### Results for films with (10-10) faces that contain bismuth: electron affinity and ionisation energy

Calculations with PBEsol in VASP 6.6.1 gave the electron affinity and ionisation energy listed here for 7 films with (10-10) faces that contain bismuth.

```
crystal,crystal structure,film,electron affinity (eV),ionisation energy (eV)
BaNaBi(10-10),P-62m,14.8 Å,2.402,2.742
Na2LiBi(10-10),–,"9 Å, Li at the surface",3.386,3.420
Li3LaBi2(10-10),–,"12 Å, Li at the surface",3.716,3.732
In3BiSb2(10-10),–,"12 Å, Bi at the surface",3.742,4.133
Sc4Ga3Bi2N9(10-10),–,"8 Å, Bi at the surface",4.081,4.204
Li7La3Cu2Bi6(10-10),–,"12 Å, Cu at the surface",4.366,4.413
Li7La3Ag2Bi6(10-10),–,"12 Å, Ag at the surface",4.470,4.500
```

The electron affinity ranged from 2.402 eV for BaNaBi(10-10) to 4.470 eV for Li7La3Ag2Bi6(10-10). The ionisation energy and the electron affinity put the crystals in identical order. Across the table, the 3 crystals that contain lanthanum had a mean electron affinity of 4.184 eV, and the others one of 3.403 eV.